**Work function and density of states near the Fermi level of films with (010) faces**

Listed here are the work function and density of states near the Fermi level of 8 films with (010) faces. All values were obtained from vdW-DF2 calculations run in SIESTA. Prior to these calculations, the geometries were relaxed using another method, PBEsol.

| crystal | crystal structure | film | work function (eV) | DOS within 0.2 eV of the Fermi level (states/eV per atom) |
|---|---|---|---|---|
| CoNiSiGe(010) | Pmc2_1 | 17.5 Å | 4.2 | 0.356 |
| NiSi(010) | Pmmn | 6.5 Å | 4.8 | 0.379 |
| TiNbSi2(010) | Immm | 4.5 Å | 3.6 | 0.582 |
| NiPdSi2(010) | Pmn2_1 | 5.4 Å | 4.9 | 0.648 |
| TiGe2(010) | Fddd | 4.3 Å | 4.6 | 0.711 |
| HfTiGe2(010) | Amm2 | 7.6 Å | 3.8 | 0.766 |
| W3Mo2(010) | Fmmm | 4.5 Å | 4.4 | 0.906 |
| WMo2(010) | C2/m | 6.6 Å | 4.5 | 0.991 |

The highest density of states near the Fermi level in the table is found for WMo2(010) (0.991 states/eV per atom), and the lowest density of states near the Fermi level for CoNiSiGe(010) (0.356 states/eV per atom). No consistent tendency linking density of states near the Fermi level to work function can be made out from these data. The 4 crystals that contain silicon have a mean density of states near the Fermi level of 0.491 states/eV per atom. For the remaining crystals it is 0.844 states/eV per atom.